I ran r2SCAN calculations in VASP 6.6.1 for 14 zirconium vacancies in crystals that contain carbon, and the table collects the resulting density of states near the Fermi level and outward shift of the neighbours.

```
crystal    crystal structure                                              defect  DOS within 0.4 eV of the Fermi level (states/eV per atom)  mean outward shift of neighbours (Å)
ZrTi2C3                P-3m1                        Zr vacancy, cell of 23 atoms                                                      0.279                                 0.075
Zr2CO                 P4/mmm  Zr vacancy (next to 4 C and 2 O), cell of 31 atoms                                                      0.311                                 0.067
ZrTa4C5                 R-3m                        Zr vacancy, cell of 39 atoms                                                      0.263                                 0.063
ZrHf3C2N2             I4/mmm                        Zr vacancy, cell of 31 atoms                                                      0.169                                 0.091
ZrHf2CN2                Imm2                        Zr vacancy, cell of 29 atoms                                                      0.203                                 0.097
ZrHfCN                   R3m                        Zr vacancy, cell of 27 atoms                                                      0.162                                 0.116
ZrTa2C3                 Immm                        Zr vacancy, cell of 29 atoms                                                      0.232                                 0.031
ZrC                rock salt                        Zr vacancy, cell of 53 atoms                                                      0.220                                 0.117
Zr3Hf2CN4                R3m          Zr vacancy (site 1 of 3), cell of 29 atoms                                                      0.248                                 0.107
Zr4WC5                  R-3m          Zr vacancy (site 2 of 2), cell of 29 atoms                                                      0.380                                 0.133
ZrNbCN                  P3m1                        Zr vacancy, cell of 35 atoms                                                      0.289                                 0.081
Zr2Hf2CN3               R-3m                        Zr vacancy, cell of 31 atoms                                                      0.230                                 0.100
ZrNbC2                  R-3m                        Zr vacancy, cell of 27 atoms                                                      0.231                                 0.065
Zr6CN5                 P-3m1          Zr vacancy (site 2 of 3), cell of 35 atoms                                                      0.252                                 0.126
```

In this table there is no clear relation between the outward shift of the neighbours and the density of states near the Fermi level. The largest outward shift of the neighbours in the table belongs to the Zr vacancy in Zr4WC5 (0.133 Å), and the smallest to the Zr vacancy in ZrTa2C3 (0.031 Å).